### Band gaps of crystals of space group Amm2

Calculated band gaps of 18 crystals of space group Amm2. Method HSE06@PBE, program GPAW 26.7.0. Prior structure relaxation: PBEsol. The mean atomic mass is not a calculated result. It follows from the formula.

| crystal | band gap (eV) | mean atomic mass (u) |
|---|---|---|
| SrHf2PbSe6 | 1.3 | 112.56 |
| Cs2SnPbBr5Cl | 1.3 | 102.67 |
| SrHf2PbS6 | 1.9 | 84.42 |
| SrHf2PbO6 | 4.6 | 74.78 |
| ZrSnPb2O6 | 3.4 | 72.03 |
| Hf3SnO8 | 4.7 | 65.18 |
| Al2In2SbP3 | 1.2 | 62.29 |
| SrZr3Pb2O9 | 4.5 | 61.31 |
| CaZr3Pb2O9 | 4.4 | 58.14 |
| Ta3NbO10 | 4.6 | 56.84 |
| AlGa2InP4 | 1.9 | 50.64 |
| Ga3InN4 | 1.9 | 47.50 |
| Ca4SbPO | 1.9 | 47.01 |
| RbNbO3 | 4.0 | 45.27 |
| Sr3CaHF7 | 6.2 | 36.41 |
| SnH5CBr3N2 | 1.4 | 33.62 |
| CaCdS2O8 | 5.5 | 28.72 |
| NaLi2S3 | 1.2 | 22.18 |

Going down the group in SrHf2PbO6 4.6 eV, SrHf2PbS6 1.9 eV, SrHf2PbSe6 1.3 eV, band gap falls at every step. Between mean atomic mass and band gap there is no clear trend in these data. Similar mean atomic mass, different band gap: Al2In2SbP3 has 62.29 u and 1.2 eV, SrZr3Pb2O9 has 61.31 u and 4.5 eV. Mean band gap: 4.2 eV for the 9 crystals that contain oxygen, 2.0 eV for the rest.